Longitudinal speed of sound and elastic constant C12 of crystals that contain zirconium

For 20 crystals that contain zirconium, the longitudinal speed of sound and elastic constant C12 listed here come from calculations with SevenNet-0, carried out in SevenNet. The mean atomic mass does not come from the calculations at all but simply from the composition in the formula.

```
crystal	structure	longitudinal speed of sound (km/s)	mean atomic mass (u)	C12 (GPa)
ZrTaSe2	P-6m2	3.9	108	51.03
ZrHf3Se8	P-4m2	4.0	105	109.27
MgZr3	Pm-3n	4.2	74	55.35
ZrNi2Sb	P6_3/mmc	4.7	83	139.75
ZrV2	cubic Laves	4.7	64	134.53
BaZrO2	R3m	4.7	65	101.65
ZrGe	rock salt	4.7	82	52.64
ZrHfSeC	R3m	5.1	90	72.29
ZrHf2NbO8	P-42m	5.2	56	128.91
Zr3Co3SiGe2	P-6	5.4	69	117.20
ZrSeO	P4/nmm	5.7	62	149.56
Zr2SN	R-3m	6.1	57	102.83
ZrCoO3	R3c	6.2	40	124.24
ZrHf2NbN4	P4/mmm	6.2	75	278.43
Zr2CO	R-3m	6.7	53	147.76
ZrNbN2	P4/nmm	7.0	53	278.54
SrZrO3	cubic perovskite	7.3	45	80.34
ZrSiO4	F-43m	7.9	31	98.45
ZrSiO4	I4_1/amd	8.5	31	65.08
CaZrAl2O6	P4/mmm	8.7	28	126.65
```

ZrTaSe2 has the lowest longitudinal speed of sound in the table (3.9 km/s), and CaZrAl2O6 the highest (8.7 km/s). There is a general trend linking the two properties. Crystals whose mean atomic mass is higher mostly have a longitudinal speed of sound that is lower. The comparison between ZrHf2NbN4 and ZrHf2NbO8 breaks the pattern. The mean atomic mass is 75 u for ZrHf2NbN4 and 56 u for ZrHf2NbO8, but the longitudinal speed of sound of ZrHf2NbN4, 6.2 km/s, is higher than the 5.2 km/s found for ZrHf2NbO8. A near tie in mean atomic mass (74 u for MgZr3, 75 u for ZrHf2NbN4) does not carry over to the longitudinal speed of sound, which is 4.2 km/s for MgZr3 and 6.2 km/s for ZrHf2NbN4. Taken as a group, the 9 crystals that contain oxygen reach an average longitudinal speed of sound of 6.8 km/s, whereas the rest average 5.1 km/s. Calculations of this kind cannot tell whether all of these crystals can actually be made, and some of them exist only on paper.